### Crystals with the cubic Laves structure: density and lattice parameter a

Calculated density and lattice parameter a for 13 crystals with the cubic Laves structure are given in the table. The calculations used PET-MAD-S 1.6 as implemented in UPET.

| crystal | density (g/cm³) | a (Å) |
|---|---|---|
| NbRu2 | 10.63 | 7.17 |
| BaPd2 | 9.06 | 8.01 |
| TaRu2 | 13.87 | 7.16 |
| BeCu2 | 6.41 | 6.56 |
| CaPd2 | 7.38 | 7.69 |
| ZrW2 | 13.64 | 7.65 |
| HfNi2 | 12.17 | 6.86 |
| SrIr2 | 13.69 | 7.71 |
| ScSn2 | 6.17 | 8.47 |
| YIr2 | 14.60 | 7.55 |
| SrPd2 | 8.23 | 7.86 |
| MgCu2 | 5.97 | 6.96 |
| HfCr2 | 10.61 | 7.07 |

The largest lattice parameter a in the table belongs to ScSn2 (8.47 Å), and the smallest to BeCu2 (6.56 Å). I see no clear relation between the lattice parameter a and the density in this table. Along CaPd2 7.69 Å, SrPd2 7.86 Å, BaPd2 8.01 Å, where a single element moves down its group, each step gives a larger lattice parameter a. CaPd2 and SrIr2 have nearly the same lattice parameter a (7.69 Å and 7.71 Å), but clearly different densities (7.38 g/cm³ and 13.69 g/cm³). Averaged over the 3 crystals that contain palladium, the lattice parameter a is 7.85 Å. For the rest of the table the mean is 7.32 Å.